Below we give the defect formation energy and density of states near the Fermi level for 9 point defects in crystals that contain copper, as calculated with r2SCAN in GPAW.

| crystal | crystal structure | defect | defect formation energy (eV) | DOS within 0.4 eV of the Fermi level (states/eV per atom) |
|---|---|---|---|---|
| CaCuP | P6_3/mmc | Ca vacancy, cell of 23 atoms | 3.623 | 0.199 |
| SrCuSb | P6_3/mmc | Sb vacancy, cell of 23 atoms | 3.965 | 0.238 |
| Al2Cu | antifluorite | Cu vacancy, cell of 23 atoms | 1.227 | 0.278 |
| Ga2Cu | P4/mmm | Ga vacancy, cell of 23 atoms | 0.981 | 0.288 |
| Al3Cu3Ir2 | P3m1 | Ir vacancy (next to 6 Al and 5 Cu), cell of 31 atoms | 1.898 | 0.346 |
| MgCu2 | cubic Laves | Cu vacancy, cell of 23 atoms | 0.982 | 0.347 |
| Al7Cu | C2/m | Al vacancy (site 4 of 4), cell of 23 atoms | 0.788 | 0.380 |
| Al8Cu3Ru | C222 | Cu vacancy (site 3 of 3), cell of 35 atoms | 1.289 | 0.390 |
| Al4CuRu | I422 | Ru-on-Cu antisite, cell of 24 atoms | -0.293 | 0.456 |

A higher defect formation energy mostly goes with a lower density of states near the Fermi level in this set. The Cu vacancy in Al8Cu3Ru and the Ga vacancy in Ga2Cu illustrate a departure: the defect formation energy is 1.289 eV for the Cu vacancy in Al8Cu3Ru and 0.981 eV for the Ga vacancy in Ga2Cu, but the density of states near the Fermi level of the Cu vacancy in Al8Cu3Ru (0.390 states/eV per atom) is higher than that of the Ga vacancy in Ga2Cu (0.288 states/eV per atom). Of all entries, the Ru-on-Cu antisite in Al4CuRu shows the highest density of states near the Fermi level, at 0.456 states/eV per atom, while the Ca vacancy in CaCuP shows the lowest density of states near the Fermi level, at 0.199 states/eV per atom. For the 5 entries that contain aluminium, the average density of states near the Fermi level comes to 0.370 states/eV per atom, while the remaining entries average 0.268 states/eV per atom.